The table below lists the effective hole mass, density and effective electron mass of 7 crystals that contain titanium, calculated at the PBE level with VASP. The mean atomic mass column comes from the formula alone and involves no calculation.

| crystal | mean atomic mass (u) | hole mass (mₑ) | density (g/cm³) | electron mass (mₑ) |
|---|---|---|---|---|
| ZrTiSn2O8 (I-4) | 42.0 | 2.92 | 6.1 | 0.7 |
| HfTiSi2C4 (P3m1) | 41.3 | 1.82 | 5.5 | 0.6 |
| Zr2HfTiO8 (I-4) | 44.7 | 1.67 | 6.6 | 2.7 |
| Hf3TiO8 (I-42m) | 59.3 | 1.65 | 8.9 | 3.0 |
| TiSi5C6 (R3) | 21.7 | 1.60 | 3.3 | 0.7 |
| Ba2SrTi3O9 (P3m1) | 43.3 | 1.40 | 5.5 | 1.3 |
| Ba2TiPbO6 (Fm-3m) | 62.6 | 1.17 | 7.1 | 0.4 |

- On the whole, crystals with a higher mean atomic mass also have a higher density.
- Compare Ba2SrTi3O9 with ZrTiSn2O8: mean atomic mass 43.3 u against 42.0 u, density 5.5 g/cm³ against 6.1 g/cm³. Here the higher mean atomic mass comes with a lower density, contrary to the tendency.
- Although the atoms of Ba2SrTi3O9 are heavier than those of ZrTiSn2O8, Ba2SrTi3O9 is less dense. The reason is its larger volume per atom, 13.121 Å³ compared with 11.423 Å³.
- Splitting the table, the 3 crystals that contain hafnium give a mean density of 7.0 g/cm³ and the others 5.5 g/cm³.
- The density ranges from 3.3 g/cm³ for TiSi5C6 to 8.9 g/cm³ for Hf3TiO8.

With PBE, calculated volumes are generally somewhat too large and the densities correspondingly somewhat too low.